Calculated values of the minimum direct gap, ionisation energy and electron affinity are given below for 7 sheets that contain antimony. They were obtained with LDA, using VASP. The structures used here had previously been relaxed with r2SCAN+D3(BJ).

| crystal | form | minimum direct gap (eV) | ionisation energy (eV) | electron affinity (eV) |
|---|---|---|---|---|
| Bi4Sb2Te9 | 2 layers | 0.51 | 5.2 | 4.748 |
| BiSbTe3 | 2 layers | 0.50 | 5.2 | 4.698 |
| Bi3SbTe6 | single layer | 1.08 | 5.5 | 4.682 |
| SiSbTe3 | 4 layers | 0.61 | 4.9 | 4.399 |
| BiSbI6 | 3 layers | 1.95 | 6.3 | 4.379 |
| YSbI6 | 2 layers | 2.60 | 6.4 | 3.831 |
| SbPO4 | 2 layers | 4.28 | 6.7 | 2.559 |

The values of the electron affinity extend from 2.559 eV, obtained for SbPO4, up to 4.748 eV, obtained for Bi4Sb2Te9. In general, a larger electron affinity is accompanied by a smaller minimum direct gap, although the relation is not strict. Comparison of Bi4Sb2Te9 with BiSbTe3 shows a departure from this pattern. The electron affinity of Bi4Sb2Te9 is larger (4.748 eV compared with 4.698 eV), whereas its minimum direct gap is larger (0.51 eV compared with 0.50 eV). Averaged over the 4 crystals that contain tellurium, the electron affinity amounts to 4.632 eV. For the rest of the table the corresponding mean is 3.590 eV.